Band gaps for a set of crystals with the half-Heusler structure

The table lists the band gaps of 10 crystals with the half-Heusler structure, calculated with HSE06 in VASP. The crystal structures used here had previously been relaxed with r2SCAN. The mean atomic mass is included for reference. It is derived from the formula rather than from the calculations.

```json
[
  {"crystal": "ZrRhAs", "band gap (eV)": 1.74, "mean atomic mass (u)": 90},
  {"crystal": "TiRuTe", "band gap (eV)": 1.69, "mean atomic mass (u)": 92},
  {"crystal": "LiGaC", "band gap (eV)": 1.67, "mean atomic mass (u)": 30},
  {"crystal": "TaGaPt", "band gap (eV)": 1.64, "mean atomic mass (u)": 149},
  {"crystal": "HfRhP", "band gap (eV)": 1.55, "mean atomic mass (u)": 104},
  {"crystal": "NbTlPt", "band gap (eV)": 1.12, "mean atomic mass (u)": 164},
  {"crystal": "NbGaPt", "band gap (eV)": 1.09, "mean atomic mass (u)": 119},
  {"crystal": "NbInPt", "band gap (eV)": 1.04, "mean atomic mass (u)": 134},
  {"crystal": "InNiSb", "band gap (eV)": 0.00, "mean atomic mass (u)": 98},
  {"crystal": "LiTlC", "band gap (eV)": 0.00, "mean atomic mass (u)": 74}
]
```

The band gap shows no systematic dependence on the mean atomic mass for these crystals. Descending the group gives NbGaPt 1.09 eV, NbInPt 1.04 eV, NbTlPt 1.12 eV, so the band gap does not vary monotonically with the position in the group.